We calculated the mean nearest-neighbour distance and effective hole mass of 7 single layers that contain sulfur with vdW-DF-C09. The runs were done in SIESTA. The table shows the results.

| crystal | mean nearest-neighbour distance (Å) | hole mass (mₑ) |
|---|---|---|
| ZrSeS | 2.5999 | 0.2 |
| TiSeS | 2.4500 | 0.4 |
| WSeS | 2.4580 | 0.5 |
| MoSeS | 2.4574 | 0.7 |
| In4SeS3 | 2.5640 | 4.3 |
| InS | 2.5447 | 4.4 |
| WMoTe2S2 | 2.5267 | 5.3 |

The effective hole mass is largest for WMoTe2S2 (5.3 mₑ) and smallest for ZrSeS (0.2 mₑ). Knowing the mean nearest-neighbour distance does not help to predict the effective hole mass in this set.